### A table of maximum zone-centre phonon frequency without LO shift, entropy at 298 K and Poisson's ratio for crystals of four elements

Here we have 7 crystals of four elements. For each one the table gives the maximum zone-centre phonon frequency without LO shift, entropy at 298 K and Poisson's ratio. These are calculated values, from PET-OMAD-S runs in UPET.

```
crystal    structure  max. phonon at Γ, no LO shift (cm⁻¹)  entropy at 298 K (J/(K·mol of atoms))  Poisson's ratio
MgCuPdSn       F-43m                                245.02                                   40.0             0.38
Ba2CuIO2        R-3m                                637.92                                   37.9             0.35
MgCdC2O6         R-3                               1404.05                                   16.5             0.30
AlGaIn2N4      P-42m                                641.14                                   18.5             0.29
CaZnAsF       P4/nmm                                302.39                                   32.2             0.28
LuBi2BrO4     P4/mmm                                496.34                                   28.7             0.26
B3SbAsP           Cm                                757.62                                   16.6             0.21
```

Now compare entropy at 298 K and maximum zone-centre phonon frequency without LO shift. Crystals with a higher entropy at 298 K mostly have a lower maximum zone-centre phonon frequency without LO shift. This is a tendency, not a strict rule. The trend does not hold for every pair. Compare Ba2CuIO2 with CaZnAsF. The entropy at 298 K of Ba2CuIO2 is 37.9 J/(K·mol of atoms), that of CaZnAsF is 32.2 J/(K·mol of atoms). But the maximum zone-centre phonon frequency without LO shift of Ba2CuIO2 is higher, at 637.92 cm⁻¹ against 302.39 cm⁻¹. Now group the crystals. Take the 3 that contain oxygen. Their maximum zone-centre phonon frequency without LO shift averages 846.10 cm⁻¹. For the rest, the average is 486.54 cm⁻¹.